**Crystals that contain iodine: effective electron mass and density**

For 10 crystals that contain iodine, the effective electron mass and density listed here come from calculations with r2SCAN, carried out in VASP 6.6.1.

| crystal | structure | electron mass (mₑ) | density (g/cm³) |
|---|---|---|---|
| CsSnIBrCl | Pmm2 | 0.22 | 3.917 |
| KI | rock salt | 0.34 | 3.087 |
| Cd2CuAg3I8 | C2 | 0.27 | 5.204 |
| NaLi3I4 | Pm-3m | 0.32 | 3.950 |
| Li4I3Cl | Pm-3m | 0.40 | 3.688 |
| Cs2AgSbI6 | Fm-3m | 0.20 | 4.794 |
| CsGeI2Br | Pmmm | 0.21 | 4.546 |
| Na2PtI6 | Fm-3m | 0.31 | 4.823 |
| CaZnIN | R3m | 0.18 | 5.240 |
| Li4IBr3 | Pm-3m | 0.36 | 3.688 |

At one end of the range stands CaZnIN, whose density of 5.240 g/cm³ is the highest here. At the other end is KI, with 3.087 g/cm³. The effective electron mass and the density tend to pull in opposite directions: where the effective electron mass is larger, the density is usually lower. Not every crystal follows suit. Although Cd2CuAg3I8 exceeds Cs2AgSbI6 in effective electron mass, with 0.27 mₑ against 0.20 mₑ, its density of 5.204 g/cm³ is higher than that of Cs2AgSbI6, which is 4.794 g/cm³. A mean density of 3.775 g/cm³ for the 3 crystals that contain lithium stands against 4.516 g/cm³ for all the others.